## Calculated mean nearest-neighbour distance, minimum optical phonon frequency and band gap of crystals of space group P4mm

The following entries cover 6 crystals of space group P4mm. Their mean nearest-neighbour distance, minimum optical phonon frequency and band gap are calculated values, obtained with PBE in SIESTA.

```
crystal	mean nearest-neighbour distance (Å)	min. optical phonon at Γ (cm⁻¹)	band gap (eV)
LuYAu2Bi4	3.141	29.9	0.00
NiPdSi2	2.389	141.8	0.00
BaTiO3	2.097	-136.6	1.75
KNbO3	2.112	-148.7	1.42
NiIrSi2	2.376	128.9	0.00
SrTiO3	2.084	-65.5	1.81
```

The minimum optical phonon frequency is highest for NiPdSi2 and lowest for KNbO3, the two values being 141.8 cm⁻¹ and -148.7 cm⁻¹. On the whole, the minimum optical phonon frequency is lower where the band gap is larger. The tendency does not hold for SrTiO3 and KNbO3. With a band gap of 1.81 eV, SrTiO3 exceeds KNbO3 (1.42 eV), while its minimum optical phonon frequency of -65.5 cm⁻¹ is higher than the -148.7 cm⁻¹ of KNbO3. Among the entries, 3 crystals contain oxygen. Their mean minimum optical phonon frequency is -116.9 cm⁻¹, while that of the others is 100.2 cm⁻¹. An imaginary phonon frequency is listed here as a negative number. Its presence shows that the structure, as given, is not stable.